## Results for crystals that contain gallium: band gap and mean nearest-neighbour distance

The table lists the band gap and mean nearest-neighbour distance of 15 crystals that contain gallium, as calculated with PBEsol in Quantum ESPRESSO.

| crystal | band gap (eV) | mean nearest-neighbour distance (Å) |
|---|---|---|
| GaIn3 (Fm-3m) | 0.0 | 3.1419 |
| ScGaPd2 (Heusler) | 0.0 | 2.7241 |
| AlGa4InSb6 (P3m1) | 0.0 | 2.6650 |
| Sr3Ga2Se6 (I4/mmm) | 0.0 | 2.6224 |
| GaCuSe2 (P4/mmm) | 0.0 | 2.5836 |
| La3GaN4 (Pm-3m) | 0.0 | 2.5550 |
| Ga2InAs3 (I-4m2) | 0.0 | 2.4922 |
| AlGa2SbAs2 (C2) | 0.5 | 2.4901 |
| GaInCu2Se4 (I-4) | 0.0 | 2.4170 |
| GaAlP2 (I-42d) | 1.5 | 2.3610 |
| Ba2NbGaO6 (P4/mmm) | 0.6 | 2.1353 |
| ScGaN2 (Pna2_1) | 3.2 | 1.9786 |
| TiGaO3 (R3c) | 0.0 | 1.9440 |
| AlGaO3 (Pm) | 2.8 | 1.8961 |
| Ga2InBN4 (Pm) | 1.3 | 1.7779 |

The mean nearest-neighbour distance ranges from 1.7779 Å for Ga2InBN4 to 3.1419 Å for GaIn3. The table shows a tendency for the mean nearest-neighbour distance to be smaller in crystals whose band gap is larger. The tendency does not hold for every pair. For AlGa2SbAs2, the band gap is larger than for TiGaO3 (0.5 eV and 0.0 eV), but the mean nearest-neighbour distance is larger (2.4901 Å and 1.9440 Å).